Listed below are 11 crystals of space group C2 with their minimum direct gaps, as calculated with SCAN in GPAW 26.7.0. Before these calculations, all structures had been relaxed using PBEsol. The mean atomic mass came from the formula alone and needed no calculation.

```
crystal      minimum direct gap (eV)  mean atomic mass (u)
Si2Se3S                         2.89                  54.2
SnC3O8                          3.55                  23.6
Si3GeO8                         5.45                  23.7
Al2GaIn2Sb5                     0.59                  96.2
Ga3In5Se8                       0.96                  88.4
Ga3In5Te8                       0.56                 112.8
Sc2Cu2SeS3                      1.47                  49.0
Sn2Se3S                         1.56                  84.4
Hf2SiGeO8                       5.14                  48.8
CdHg2Te3                        0.71                 149.4
Ge2Se3S                         2.00                  69.0
```

No crystal in the table exceeded Si3GeO8 in minimum direct gap, which came to 5.45 eV, and none fell below Ga3In5Te8, at 0.56 eV. The table showed a tendency for crystals of higher mean atomic mass to have a smaller minimum direct gap. The tendency did not hold for Ge2Se3S and Sc2Cu2SeS3. With a higher mean atomic mass (69.0 u against 49.0 u), Ge2Se3S nevertheless had the larger minimum direct gap of the two (2.00 eV against 1.47 eV). Although the mean atomic mass of Sc2Cu2SeS3 (49.0 u) was close to that of Hf2SiGeO8 (48.8 u), the minimum direct gap differed markedly between them, 1.47 eV against 5.14 eV. Where a single element was replaced by the one below it in its group, the minimum direct gap decreased each time (Si2Se3S 2.89 eV, Ge2Se3S 2.00 eV, Sn2Se3S 1.56 eV).

These calculations gave no evidence on whether all the crystals can be made, and some are known only on paper.